Calculations with PET-MAD-S 1.6+D3(BJ) in UPET were carried out for 19 films with (11-20) faces, and the resulting surface energy and mean nearest-neighbour distance are tabulated below.

```
crystal             crystal structure    film  surface energy (J/m²)  mean nearest-neighbour distance (Å)
Zr2AuIrSn2(11-20)                 R3m   9.0 Å                    2.0                                 2.68
AlIn2Sb2As(11-20)                P3m1   9.0 Å                    0.6                                 2.64
In3SbAsP(11-20)                  P3m1   6.6 Å                    0.7                                 2.61
Cd3TeSeS(11-20)                  P3m1   8.8 Å                    0.4                                 2.58
In5As3P2(11-20)                   R3m   6.5 Å                    0.8                                 2.57
AlCuTe2(11-20)                   P3m1   4.2 Å                    0.4                                 2.53
AlInSbAs(11-20)                  P3m1   4.3 Å                    0.6                                 2.50
Cd2PCl(11-20)                    P3m1   6.4 Å                    0.4                                 2.49
Al2Ga2InAs5(11-20)                R3m   6.2 Å                    0.9                                 2.45
Zn2Cd3Se2S3(11-20)                R3m   8.1 Å                    0.5                                 2.40
Al3GaAsP3(11-20)                  R3m   9.7 Å                    1.1                                 2.35
MgZn4SeS4(11-20)                  R3m   3.9 Å                    0.5                                 2.27
Sc2SeC(11-20)                    P3m1   5.7 Å                    1.0                                 2.19
MgCd2O3(11-20)                   P3m1   8.7 Å                    1.1                                 2.03
Al2CS(11-20)                     P3m1   8.6 Å                    1.4                                 1.99
InAlN2(11-20)                    P3m1   9.9 Å                    1.7                                 1.91
MgZnO2(11-20)                    P3m1   6.6 Å                    1.6                                 1.90
KAsF6(11-20)                      R-3  11.1 Å                    0.2                                 1.87
CdSiN2(11-20)                     R3m   9.4 Å                    0.6                                 1.81
```

A mean nearest-neighbour distance of 2.68 Å is calculated for Zr2AuIrSn2(11-20), the largest value in the table. The smallest, 1.81 Å, belongs to CdSiN2(11-20). Sorting by the surface energy does not bring the mean nearest-neighbour distance into any recognisable order.